Below you will find 8 crystals that contain selenium, together with their density of states near the Fermi level, formation energy and mean nearest-neighbour distance. These numbers were calculated using Quantum ESPRESSO 7.5 and rev-vdW-DF2.

```
crystal            DOS within 0.2 eV of the Fermi level (states/eV per atom)  formation energy (eV/atom)  mean nearest-neighbour distance (Å)
Zr3Te2Se4 (P-3m1)                                                       0.21                     -1.2308                                2.760
TiTaSe4 (P-3m1)                                                         0.46                     -0.9772                                2.578
TaReSe2S2 (P-6m2)                                                       0.73                     -0.6160                                2.495
HfTiSe4 (P-3m1)                                                         0.18                     -1.2359                                2.617
Ge2BiSbSe5 (P3m1)                                                       0.12                     -0.2543                                2.828
NbSeS (P-3m1)                                                           0.91                     -1.0578                                2.520
ReSeS (P6_3mc)                                                          0.75                     -0.2559                                2.443
GaSe (rock salt)                                                        0.43                     -0.3952                                2.753
```

The largest mean nearest-neighbour distance in this table is that of Ge2BiSbSe5, 2.828 Å, while the smallest is that of ReSeS, 2.443 Å. The mean nearest-neighbour distance and the density of states near the Fermi level tend to move in opposite directions in this table, although not without exception. Not every pair follows this. The density of states near the Fermi level of Zr3Te2Se4 (0.21 states/eV per atom) is higher than that of HfTiSe4 (0.18 states/eV per atom), even though Zr3Te2Se4 has a larger mean nearest-neighbour distance, 2.760 Å against 2.617 Å.